Results for crystals that contain tin: volume per atom and density

We calculate the volume per atom and density of 7 crystals that contain tin with PBE+SOC, using the unnamed plane-wave code, and collect the values in the table below. The calculations do not produce the mean atomic mass. It comes directly from the chemical formula.

| crystal | volume per atom (Å³) | mean atomic mass (u) | density (g/cm³) |
|---|---|---|---|
| TiSn3O8 (I-42m) | 11.5 | 44.3 | 6.42 |
| SnO2 (P4_2/mnm) | 12.6 | 50.2 | 6.63 |
| In2Sn2O7 (Fd-3m) | 12.7 | 52.6 | 6.90 |
| CsSnF3 (cubic perovskite) | 22.2 | 61.7 | 4.62 |
| CsSnCl3 (cubic perovskite) | 35.9 | 71.6 | 3.31 |
| GeSn3C2 (P3m1) | 20.4 | 75.5 | 6.14 |
| RbSnIBr2 (P4/mmm) | 43.2 | 98.2 | 3.77 |

Ranking the crystals by mean atomic mass and by volume per atom gives broadly similar orders, with a higher mean atomic mass usually meaning a larger volume per atom. The tendency does not hold between GeSn3C2 and CsSnF3: the mean atomic mass is 75.5 u for GeSn3C2 and 61.7 u for CsSnF3, but the volume per atom is 20.4 Å³ for GeSn3C2 and 22.2 Å³ for CsSnF3, so GeSn3C2 has the smaller volume per atom.

Among the 3 crystals that contain oxygen, the mean volume per atom is 12.3 Å³, against 30.4 Å³ for all other entries. The largest volume per atom belongs to RbSnIBr2 (43.2 Å³), the smallest to TiSn3O8 (11.5 Å³).